Here are 15 crystals that contain barium with their volume per atom and density, calculated with PET-MAD-S 1.6 using UPET. Unlike the other columns, the mean atomic mass is simply worked out from the formula.

| crystal | volume per atom (Å³) | density (g/cm³) | mean atomic mass (u) |
|---|---|---|---|
| BaH2 (Pnma) | 18.4 | 4.181 | 46.45 |
| BaSrMg4Sb4 (P-3m1) | 31.4 | 4.284 | 80.92 |
| Ba2CaWS6 (I4/m) | 25.2 | 4.557 | 69.09 |
| Ba2IBrF2 (P2_1/m) | 27.4 | 5.250 | 86.58 |
| BaCaNb2O6 (P4/mmm) | 13.3 | 5.750 | 45.92 |
| Ba2Cu2SbP (P-6m2) | 26.4 | 5.814 | 92.41 |
| Ba2HfTiSe6 (Pmm2) | 27.3 | 5.926 | 97.48 |
| Ba2CaTeO6 (I4/m) | 14.9 | 6.012 | 53.83 |
| Ba2VGaO6 (Fm-3m) | 12.3 | 6.636 | 49.13 |
| Ba2LaTaO6 (Fm-3m) | 16.4 | 7.010 | 69.05 |
| BaAg2As2 (I4/mmm) | 23.5 | 7.117 | 100.58 |
| Ba2ZnWO6 (Fm-3m) | 13.4 | 7.676 | 61.99 |
| Ba2SnPbO6 (P4/mmm) | 15.0 | 7.715 | 69.66 |
| Ba2TaBiO6 (R-3) | 15.8 | 8.018 | 76.06 |
| BaInPt (P-6m2) | 29.9 | 8.276 | 149.08 |

- Of all the crystals here, BaSrMg4Sb4 has the largest volume per atom (31.4 Å³) and Ba2VGaO6 the smallest (12.3 Å³).
- Where the volume per atom is larger, the mean atomic mass tends to be higher too.
- BaSrMg4Sb4 and BaAg2As2 go the other way. The volume per atom is 31.4 Å³ for BaSrMg4Sb4 and 23.5 Å³ for BaAg2As2, so larger for BaSrMg4Sb4, but the mean atomic mass of BaSrMg4Sb4 is lower, 80.92 u against 100.58 u.
- Averaged over the 7 crystals that contain oxygen, the volume per atom comes to 14.4 Å³. For the rest it is 26.2 Å³.